Values of shortest interatomic distance and width of the top valence band in crystals that contain oxygen

This table covers 16 crystals that contain oxygen. Their shortest interatomic distance and width of the top valence band were obtained from calculations with PBEsol in the unnamed plane-wave code.

```
crystal          structure  shortest distance (Å)  top valence band width (eV)
InHO2                 Pnnm                  1.216                          0.5
AgRhS2O8              C2/m                  1.451                          0.6
LuAlO3            P6_3/mmc                  1.828                          0.7
Ta2O5                 Pmmm                  1.835                          1.6
ZrTiO4            P2_12_12                  1.884                          0.7
Ta2O5                   C2                  1.897                          0.7
MnO2                 Fd-3m                  1.897                          1.5
LiCoO2              P6_3mc                  1.906                          0.3
SrZrO3                P4mm                  2.004                          0.8
TaTlO3    cubic perovskite                  2.017                          2.4
HgO                 P3_121                  2.028                          0.6
ZrO2               anatase                  2.065                          0.4
SrZrO3                Imma                  2.088                          0.4
BaPbO3                Imma                  2.176                          0.4
CeO2             CdI2 type                  2.245                          0.6
BaO              NiAs type                  2.739                          1.0
```

No consistent trend connects the shortest interatomic distance with the width of the top valence band in this table.